# Electronic permittivity and band gap of crystals of three elements

For 14 crystals of three elements the calculated electronic permittivity and band gap are given below. The calculations used PBE+D3(BJ) and were run in Quantum ESPRESSO. Before these calculations, all structures were relaxed with PBEsol. The mean atomic masses were worked out from the formulas alone.

```
crystal           electronic relative permittivity  band gap (eV)  mean atomic mass (u)
KClO3 (R3m)                                    2.4            5.1                    25
Na3BrCl2 (P-6m2)                               2.7            4.0                    37
Na2BrCl (P4/mmm)                               2.7            4.6                    40
KBrO3 (R3m)                                    3.0            3.6                    33
Si2N2O (Cmc2_1)                                3.4            5.1                    20
SiGeO4 (Cmmm)                                  3.9            3.1                    27
KIO3 (R3m)                                     4.1            2.2                    43
Ca3CdO4 (Cmmm)                                 4.2            2.7                    37
LaIO (P4/nmm)                                  4.9            3.3                    94
Al3InN4 (P3m1)                                 5.3            1.5                    31
Be4TeSe3 (P-43m)                               6.5            2.0                    50
Be2TeSe (P-4m2)                                6.9            1.8                    56
Be4Te3Se (P-43m)                               7.2            1.9                    62
Al3As2P (P3m1)                                 9.0            1.4                    44
```

Crystals with a larger band gap tend to have a lower electronic permittivity, though not in every case. Si2N2O and Na3BrCl2 go against this tendency. Si2N2O has the larger band gap (5.1 eV against 4.0 eV), yet its electronic permittivity is higher (3.4 against 2.7).

The highest electronic permittivity in the table belongs to Al3As2P (9.0), the lowest to KClO3 (2.4). The series KClO3 2.4, KBrO3 3.0, KIO3 4.1 shows the electronic permittivity increasing with each step down the group. As is usual for PBE+D3(BJ), the calculated band gaps are likely to be smaller than measured ones.